Calculated surface energy, work function and mean nearest-neighbour distance of films that contain nickel

The table below lists the surface energy, work function and mean nearest-neighbour distance of 8 films that contain nickel. I calculated all values with LDA in CP2K.

| crystal | crystal structure | film | surface energy (J/m²) | work function (eV) | mean nearest-neighbour distance (Å) |
|---|---|---|---|---|---|
| NiGe(11-20) | R-3m | 7.0 Å | 1.1 | 4.62 | 2.3677 |
| Al2NiCu(110) | P4/mmm | 6.2 Å | 1.6 | 4.79 | 2.4296 |
| NiCu(11-20) | R-3m | 5.0 Å | 2.7 | 4.86 | 2.3673 |
| TlNi2S2(101) | I4/mmm | 10.7 Å | 0.7 | 4.97 | 2.2992 |
| ZnNi2Cu(110) | Heusler | 4.0 Å | 2.1 | 5.06 | 2.3831 |
| CoNi3Si2(010) | P2_1/m | 5.5 Å | 2.7 | 5.08 | 2.2563 |
| CoNiSi4(101) | P4/mmm | 6.2 Å | 1.6 | 5.09 | 2.2591 |
| Ni2AsP(11-20) | P-6m2 | 8.7 Å | 1.4 | 5.13 | 2.2391 |

A larger mean nearest-neighbour distance tends to come with a smaller work function here, although the pattern is not strict. Not every pair fits. The work function of ZnNi2Cu(110) is larger than that of NiCu(11-20) (5.06 eV against 4.86 eV), although the mean nearest-neighbour distance of ZnNi2Cu(110) is larger (2.3831 Å against 2.3673 Å). The mean nearest-neighbour distance ranges from 2.2391 Å for Ni2AsP(11-20) up to 2.4296 Å for Al2NiCu(110).